How films that contain tin compare in density of states near the Fermi level and work function

Using AM05 as implemented in SIESTA 5.4.2, we computed the density of states near the Fermi level and work function of 7 films that contain tin, and the table shows them side by side. The structures themselves come from an earlier relaxation with PBE.

| crystal | crystal structure | film | DOS within 0.2 eV of the Fermi level (states/eV per atom) | work function (eV) |
|---|---|---|---|---|
| TiSnTe4(110) | Imma | 11.4 Å | 0.47 | 4.626 |
| Ni3Au2Sn2(001) | C2/m | 5.0 Å | 0.63 | 4.155 |
| Ge2Sn(10-11) | P-3m1 | 7.0 Å, H-capped | 0.04 | 4.100 |
| CuSn4(110) | Ccce | 11.4 Å | 0.46 | 4.011 |
| Ti3Sn(0001) | P6_3/mmc | 9.5 Å | 1.51 | 3.901 |
| Ti4Si3Sn(001) | – | 10 Å, Sn at the surface | 0.62 | 3.678 |
| Y2AlGe2Sn(100) | C2/m | 20.8 Å | 0.43 | 2.520 |

In this table, work function and density of states near the Fermi level show no clear relation. Compare Ni3Au2Sn2(001) and Ge2Sn(10-11): nearly equal in work function (4.155 eV and 4.100 eV), they differ clearly in density of states near the Fermi level (0.63 states/eV per atom and 0.04 states/eV per atom). At the top stands Ti3Sn(0001), whose density of states near the Fermi level of 1.51 states/eV per atom is the highest in the table. At the other end lies Ge2Sn(10-11), at 0.04 states/eV per atom. Splitting the table helps: the 3 entries that contain titanium average 0.87 states/eV per atom in density of states near the Fermi level, the remaining ones 0.39 states/eV per atom.